Calculations with PBEsol+SOC, performed in VASP, provide the density of states near the Fermi level and Fermi velocity of the 6 crystals that contain titanium gathered in the following table. Before these calculations, the crystal structures had been relaxed with r2SCAN. The mean atomic mass is not a result of the calculations but follows directly from the chemical formula.

| crystal | structure | mean atomic mass (u) | DOS within 0.2 eV of the Fermi level (states/eV per atom) | mean Fermi velocity (×10⁵ m/s) |
|---|---|---|---|---|
| ZrTiCN | R3m | 41.3 | 0.31 | 6.46 |
| Ti2SiN | R3m | 34.5 | 0.32 | 5.32 |
| TiNbC2 | P4/mmm | 41.2 | 0.33 | 6.24 |
| Ti2GaN | R3m | 44.9 | 0.47 | 3.35 |
| Ti2AlN | R3m | 34.2 | 0.47 | 3.44 |
| Ti2InN | R3m | 56.1 | 0.59 | 2.56 |

- The density of states near the Fermi level and the Fermi velocity broadly move in opposite directions: where the density of states near the Fermi level is higher, the Fermi velocity is usually lower.
- Not every pair follows this pattern. Although TiNbC2 has a higher density of states near the Fermi level than Ti2SiN, 0.33 states/eV per atom versus 0.32 states/eV per atom, its Fermi velocity of 6.24 ×10⁵ m/s is higher than that of Ti2SiN, which is 5.32 ×10⁵ m/s.
- At one end of the range stands ZrTiCN, with a Fermi velocity of 6.46 ×10⁵ m/s, and at the other Ti2InN, with 2.56 ×10⁵ m/s.
- A consistent decline in Fermi velocity appears down the group in the series Ti2AlN 3.44 ×10⁵ m/s, Ti2GaN 3.35 ×10⁵ m/s, Ti2InN 2.56 ×10⁵ m/s.